This table gives volume per atom, net spin moment per atom and degree of spin polarisation near the Fermi level for 7 crystals of space group P4/mmm. None of these values are measured. They come from PBE calculations carried out in Quantum ESPRESSO 7.5.

<table>
<tr><th>crystal</th><th>volume per atom (Å³)</th><th>net moment per atom (μB)</th><th>degree of spin polarisation (%)</th></tr>
<tr><td>K2FeCuBr6</td><td>28.7</td><td>0.43</td><td>46</td></tr>
<tr><td>NbFePb2O6</td><td>13.1</td><td>0.42</td><td>48</td></tr>
<tr><td>K2FeCuH6</td><td>11.3</td><td>0.20</td><td>78</td></tr>
<tr><td>BeFeNi2</td><td>10.1</td><td>0.81</td><td>21</td></tr>
<tr><td>CrMoC2</td><td>9.7</td><td>0.48</td><td>14</td></tr>
<tr><td>NbCr3N4</td><td>9.5</td><td>0.98</td><td>40</td></tr>
<tr><td>TiCrC2</td><td>9.4</td><td>0.36</td><td>51</td></tr>
</table>

The degree of spin polarisation near the Fermi level ranges from 14 % for CrMoC2 to 78 % for K2FeCuH6. The net spin moment per atom and the degree of spin polarisation near the Fermi level tend to move in opposite directions here: a larger net spin moment per atom usually comes with a lower degree of spin polarisation near the Fermi level. NbCr3N4 and CrMoC2 go against this trend. NbCr3N4 has the larger net spin moment per atom of the two (0.98 μB against 0.48 μB), yet its degree of spin polarisation near the Fermi level (40 %) is higher than that of CrMoC2 (14 %).

Calculations of this kind do not tell us whether all of these crystals can actually be made, and some of them exist only on paper.